**Calculated minimum direct gap, electron affinity, surface energy and ionisation energy of films with (10-10) faces**

In this example we look at 13 films with (10-10) faces. For each of them the table gives the minimum direct gap, electron affinity, surface energy and ionisation energy, all calculated with r2SCAN using the unnamed code.

```
crystal,crystal structure,film,minimum direct gap (eV),electron affinity (eV),surface energy (J/m²),ionisation energy (eV)
Al2S3(10-10),R-3c,5.2 Å,3.530,3.6,0.3,6.99
ThNa2F6(10-10),P-62m,10.4 Å,7.298,1.1,0.3,8.35
BaCl2(10-10),P-62m,6.9 Å,5.859,1.8,0.3,7.69
ZnHgS2(10-10),P6_3mc,10.2 Å,1.039,4.7,0.4,5.70
Li2HCl(10-10),R-3m,4.8 Å,4.326,1.8,0.4,5.93
Li2SnF6(10-10),P-31m,17.5 Å,6.407,3.0,0.4,9.33
MgZnSe2(10-10),R-3m,5.5 Å,1.441,3.9,0.4,5.23
MgCd5SeS5(10-10),P31m,6.2 Å,2.586,3.7,0.5,6.31
CdO(10-10),wurtzite,12.6 Å,0.492,5.2,0.9,5.67
ZnS(10-10),P6_3mc,4.4 Å,1.133,4.0,0.9,5.12
AlCuO2(10-10),P6_3/mmc,12.3 Å,2.340,3.1,1.1,4.82
SiO2(10-10),P3_121,7.2 Å,2.771,4.9,2.8,7.64
Sc2InN3(10-10),P-3m1,8.4 Å,0.474,3.3,3.0,3.74
```

In most cases, the crystal with the larger electron affinity of a pair is also the one whose minimum direct gap is smaller, so one property tends to fall as the other rises. The comparison of SiO2(10-10) with Sc2InN3(10-10) goes against the trend. Although SiO2(10-10) has the larger electron affinity of the two, 4.9 eV rather than 3.3 eV, its minimum direct gap is larger: 2.771 eV against 0.474 eV. The mean electron affinity is 4.4 eV for the 3 crystals that contain oxygen and 3.1 eV for the crystals that remain.